# Crystals of space group P4/mmm that contain iridium: bulk modulus and elastic constant C11

For 9 crystals of space group P4/mmm that contain iridium, the bulk modulus and elastic constant C11 given below were calculated with PET-OMat-S, using UPET. Values of the mean atomic mass were not calculated but follow from the composition stated in the formula.

| crystal | mean atomic mass (u) | bulk modulus (GPa) | C11 (GPa) |
|---|---|---|---|
| MnNi5Ir6 | 125 | 251 | 437.82 |
| TiTaIr2 | 153 | 241 | 400.17 |
| AlRh2Ir | 106 | 228 | 412.47 |
| Fe2Ni2Ir5Si | 122 | 212 | 366.93 |
| Al4CoNiIr2 | 76 | 191 | 211.27 |
| PdIrSi2 | 89 | 178 | 217.43 |
| CoIrSi4 | 61 | 168 | 242.23 |
| Al4Ni2AgIr | 66 | 153 | 248.25 |
| Al4PdIr | 68 | 120 | 229.29 |

The table shows a tendency for the bulk modulus to rise with the mean atomic mass. Contrary to this tendency, the bulk modulus of Al4PdIr (120 GPa) is lower than that of CoIrSi4 (168 GPa), even though the mean atomic mass of Al4PdIr (68 u) is higher than that of CoIrSi4 (61 u). MnNi5Ir6 has the highest bulk modulus in the table, 251 GPa. The lowest value, 120 GPa, belongs to Al4PdIr.